## Calculated static permittivity, bulk modulus, electronic permittivity and Poisson's ratio of crystals that contain indium

For 9 crystals that contain indium, we calculated the static permittivity, bulk modulus, electronic permittivity and Poisson's ratio with PBE as implemented in VASP.

```json
[
  {"crystal": "Sc2AlInN4", "structure": "Cm", "static relative permittivity": 47.7, "bulk modulus (GPa)": 195.36, "electronic relative permittivity": 8.8, "Poisson's ratio": 0.24},
  {"crystal": "ScInN2", "structure": "P3m1", "static relative permittivity": 13.4, "bulk modulus (GPa)": 129.49, "electronic relative permittivity": 7.0, "Poisson's ratio": 0.33},
  {"crystal": "ScAlIn2N4", "structure": "P-42m", "static relative permittivity": 12.0, "bulk modulus (GPa)": 141.30, "electronic relative permittivity": 6.7, "Poisson's ratio": 0.32},
  {"crystal": "Al2InN3", "structure": "Cmc2_1", "static relative permittivity": 10.5, "bulk modulus (GPa)": 168.68, "electronic relative permittivity": 5.5, "Poisson's ratio": 0.26},
  {"crystal": "ScGaIn2O6", "structure": "R3", "static relative permittivity": 16.7, "bulk modulus (GPa)": 164.18, "electronic relative permittivity": 4.8, "Poisson's ratio": 0.32},
  {"crystal": "AlIn3O6", "structure": "R3", "static relative permittivity": 13.8, "bulk modulus (GPa)": 163.27, "electronic relative permittivity": 4.7, "Poisson's ratio": 0.31},
  {"crystal": "AlGa2InO6", "structure": "R3", "static relative permittivity": 15.0, "bulk modulus (GPa)": 185.14, "electronic relative permittivity": 4.3, "Poisson's ratio": 0.30},
  {"crystal": "YAl2InO6", "structure": "R3", "static relative permittivity": 15.8, "bulk modulus (GPa)": 174.69, "electronic relative permittivity": 4.0, "Poisson's ratio": 0.31},
  {"crystal": "Al3InO6", "structure": "R3", "static relative permittivity": 12.5, "bulk modulus (GPa)": 200.19, "electronic relative permittivity": 3.7, "Poisson's ratio": 0.27}
]
```

On the whole, the Poisson's ratio and the bulk modulus move in opposite directions, with a higher Poisson's ratio mostly matching a lower bulk modulus. AlGa2InO6 and Al2InN3 run against this tendency. AlGa2InO6 has the higher Poisson's ratio of the two (0.30 against 0.26), yet its bulk modulus is higher (185.14 GPa against 168.68 GPa). Across the table, the Poisson's ratio spans from 0.24 for Sc2AlInN4 up to 0.33 for ScInN2.